### Films with (110) faces, density of states near the Fermi level and work function

The table below holds the density of states near the Fermi level and work function for 11 films with (110) faces. All values are computed with PBE+rVV10L in VASP 6.6.1. The geometries were relaxed with PBE in a separate step before I ran these calculations.

| crystal | crystal structure | film | DOS within 0.2 eV of the Fermi level (states/eV per atom) | work function (eV) |
|---|---|---|---|---|
| FeRu(110) | – | 8 Å, Ru at the surface | 1.5 | 4.910 |
| Co2Ir(110) | – | 8 Å, Ir at the surface | 1.4 | 5.231 |
| Fe2RuOs(110) | – | 8 Å, Os at the surface | 1.3 | 4.946 |
| NiMoSi(110) | half-Heusler | 9.9 Å | 1.1 | 4.845 |
| AlFe(110) | CsCl type | 8.1 Å | 0.9 | 4.621 |
| Mo(110) | bcc | 17.9 Å | 0.8 | 4.679 |
| MnGa(110) | P4/mmm | 9.6 Å | 0.7 | 4.615 |
| Al2CuIr(110) | Cmme | 4.3 Å | 0.6 | 4.747 |
| LaBi(110) | rock salt | 7.1 Å | 0.6 | 3.506 |
| TiSnTe4(110) | Imma | 11.4 Å | 0.5 | 4.766 |
| InAu(110) | P4/mmm | 13.4 Å | 0.4 | 4.369 |

Of all the crystals here, FeRu(110) has the highest density of states near the Fermi level (1.5 states/eV per atom) and InAu(110) the lowest density of states near the Fermi level (0.4 states/eV per atom). Most crystals with a higher density of states near the Fermi level also come out with a larger work function.

This does not hold for AlFe(110) and TiSnTe4(110): AlFe(110) has the higher density of states near the Fermi level of the two, 0.9 states/eV per atom against 0.5 states/eV per atom, and still the smaller work function, 4.621 eV against 4.766 eV. Of the crystals in the table, 3 contain iron. Their mean density of states near the Fermi level is 1.2 states/eV per atom, while the others average 0.8 states/eV per atom.